Table of maximum shift of a host atom and outward shift of the neighbours for selenium vacancies

For 18 selenium vacancies, the table lists maximum shift of a host atom and outward shift of the neighbours as calculated at the PET-OMat-S+D3(BJ) level in UPET 0.3.1.

| crystal | crystal structure | defect | max. shift of a host atom (Å) | mean outward shift of neighbours (Å) |
|---|---|---|---|---|
| Cd2SeS | P-4m2 | Se vacancy, cell of 31 atoms | 0.449 | −0.45 |
| Se | P3_221 | Se vacancy, cell of 26 atoms | 0.503 | −0.39 |
| Na2SeO4 | Fddd | Se vacancy, cell of 27 atoms | 0.380 | −0.38 |
| Ga8Se7S | P3m1 | Se vacancy (site 3 of 7), cell of 47 atoms | 0.366 | −0.36 |
| In2SeS | R3m | Se vacancy, cell of 27 atoms | 0.388 | −0.34 |
| Ga2In2TeSe3 | P3m1 | Se vacancy (site 1 of 3), cell of 31 atoms | 0.315 | −0.31 |
| ZnCd3Se2S2 | P3m1 | Se vacancy (next to 4 Cd), cell of 31 atoms | 0.561 | −0.30 |
| In4Se3S | P3m1 | Se vacancy (site 2 of 3), cell of 31 atoms | 0.301 | −0.29 |
| BiSb3Te3Se3 | R3m | Se vacancy (site 3 of 3), cell of 29 atoms | 0.523 | −0.21 |
| GaInSe2 | P-6m2 | Se vacancy (next to 3 Ga), cell of 31 atoms | 0.443 | −0.15 |
| PtSnSeS3 | P3m1 | Se vacancy, cell of 23 atoms | 1.155 | −0.15 |
| WSe2 | P6_3/mmc | Se vacancy, +0.8% biaxial strain in the (0001) plane, cell of 23 atoms | 0.058 | −0.06 |
| Mo2SeS3 | P3m1 | Se vacancy, cell of 23 atoms | 0.037 | −0.01 |
| Bi2Se2O | – | Se vacancy (4-fold site), sheet, cell of 19 atoms | 0.632 | 0.01 |
| MoSeS | P3m1 | Se vacancy (site 4 of 4), cell of 35 atoms | 0.060 | 0.01 |
| WMoTeSe3 | P3m1 | Se vacancy (site 3 of 6), cell of 35 atoms | 0.118 | 0.02 |
| SnSe2 | CdI2 type | Se vacancy, −1% biaxial strain in the (0001) plane, cell of 26 atoms | 0.227 | 0.22 |
| Bi2SeO5 | Aem2 | Se vacancy, cell of 31 atoms | 1.060 | 0.53 |

I see no clear relation between outward shift of the neighbours and maximum shift of a host atom in this table. The outward shift of the neighbours ranges from −0.45 Å for the Se vacancy in Cd2SeS to 0.53 Å for the Se vacancy in Bi2SeO5.